**Table of maximum zone-centre phonon frequency without LO shift, bulk modulus and minimum optical phonon frequency: crystals of space group Cmmm**

Below are the maximum zone-centre phonon frequency without LO shift, bulk modulus and minimum optical phonon frequency of 14 crystals of space group Cmmm, as calculated using MACE-MPA-0 in MACE.

```json
[
  {"crystal": "WMo", "max. phonon at Γ, no LO shift (cm⁻¹)": 229.20, "bulk modulus (GPa)": 339.12, "min. optical phonon at Γ (cm⁻¹)": 156},
  {"crystal": "CrSiO4", "max. phonon at Γ, no LO shift (cm⁻¹)": 770.54, "bulk modulus (GPa)": 231.14, "min. optical phonon at Γ (cm⁻¹)": 153},
  {"crystal": "VGeO4", "max. phonon at Γ, no LO shift (cm⁻¹)": 725.59, "bulk modulus (GPa)": 196.75, "min. optical phonon at Γ (cm⁻¹)": 151},
  {"crystal": "Ir2RuWO8", "max. phonon at Γ, no LO shift (cm⁻¹)": 630.74, "bulk modulus (GPa)": 243.54, "min. optical phonon at Γ (cm⁻¹)": 127},
  {"crystal": "Mn4AlGaB4", "max. phonon at Γ, no LO shift (cm⁻¹)": 815.35, "bulk modulus (GPa)": 210.64, "min. optical phonon at Γ (cm⁻¹)": 124},
  {"crystal": "WSiGe", "max. phonon at Γ, no LO shift (cm⁻¹)": 380.55, "bulk modulus (GPa)": 229.18, "min. optical phonon at Γ (cm⁻¹)": 116},
  {"crystal": "Mg3CoF8", "max. phonon at Γ, no LO shift (cm⁻¹)": 486.38, "bulk modulus (GPa)": 89.51, "min. optical phonon at Γ (cm⁻¹)": 97},
  {"crystal": "SrPt3O6", "max. phonon at Γ, no LO shift (cm⁻¹)": 592.87, "bulk modulus (GPa)": 165.90, "min. optical phonon at Γ (cm⁻¹)": 93},
  {"crystal": "Mg3HgO4", "max. phonon at Γ, no LO shift (cm⁻¹)": 555.51, "bulk modulus (GPa)": 134.15, "min. optical phonon at Γ (cm⁻¹)": 87},
  {"crystal": "TaCrO4", "max. phonon at Γ, no LO shift (cm⁻¹)": 793.02, "bulk modulus (GPa)": 205.68, "min. optical phonon at Γ (cm⁻¹)": 74},
  {"crystal": "MnPbO4", "max. phonon at Γ, no LO shift (cm⁻¹)": 608.58, "bulk modulus (GPa)": 126.86, "min. optical phonon at Γ (cm⁻¹)": 70},
  {"crystal": "LaZnNiSi", "max. phonon at Γ, no LO shift (cm⁻¹)": 310.72, "bulk modulus (GPa)": 80.84, "min. optical phonon at Γ (cm⁻¹)": 62},
  {"crystal": "NaLiBi2O6", "max. phonon at Γ, no LO shift (cm⁻¹)": 597.70, "bulk modulus (GPa)": 99.79, "min. optical phonon at Γ (cm⁻¹)": -198},
  {"crystal": "Cr2SO9", "max. phonon at Γ, no LO shift (cm⁻¹)": 767.46, "bulk modulus (GPa)": 96.34, "min. optical phonon at Γ (cm⁻¹)": -422}
]
```

On the whole, crystals with a higher bulk modulus also have a higher minimum optical phonon frequency. Compare WSiGe with VGeO4: bulk modulus 229.18 GPa against 196.75 GPa, minimum optical phonon frequency 116 cm⁻¹ against 151 cm⁻¹. Here the higher bulk modulus comes with a lower minimum optical phonon frequency, contrary to the tendency.

Another departure from the trend is seen with TaCrO4 and Mg3CoF8. The bulk modulus of TaCrO4 is higher than that of Mg3CoF8 (205.68 GPa against 89.51 GPa), but the minimum optical phonon frequency of TaCrO4 is lower, at 74 cm⁻¹ compared with 97 cm⁻¹. Splitting the table, the 3 crystals that contain tungsten give a mean bulk modulus of 270.61 GPa and the others 148.87 GPa. WMo shows the highest bulk modulus in the table, at 339.12 GPa, whilst LaZnNiSi shows the lowest, at 80.84 GPa. For clarity, any negative phonon frequency listed in the table stands for an imaginary mode and signifies that the structure is not stable in this form.